Here we turn to 9 crystals that contain carbon. Their minimum direct gaps, as listed in the table, come from calculations with PBE performed in GPAW. The structures used here are those obtained from a preceding relaxation with r2SCAN. Only the mean atomic mass is independent of the calculations. It is obtained from the formula of each crystal.

```
crystal,structure,minimum direct gap (eV),mean atomic mass (u)
CdSe3C,R-3c,0.573,72
Ca4CBr4,I4/mmm,0.242,55
Na2PdC2,P-3m1,0.914,35
HfSi4C5,I-4,1.992,35
ZnCO3,R-3c,4.667,25
TiSi2C3,P3m1,0.672,23
MgAl2C2,P-3m1,2.974,20
CaCO3,R-3c,5.199,20
Be2C,antifluorite,4.120,10
```

Of the crystals listed, CaCO3 has the largest minimum direct gap, at 5.199 eV, and Ca4CBr4 the smallest, at 0.242 eV. The table shows a general tendency for the mean atomic mass to decrease with increasing minimum direct gap, even if individual crystals depart from it. Counter to this trend, the minimum direct gap of HfSi4C5 (1.992 eV) is larger than that of TiSi2C3 (0.672 eV), and yet the mean atomic mass of HfSi4C5 (35 u) is higher than that of TiSi2C3 (23 u).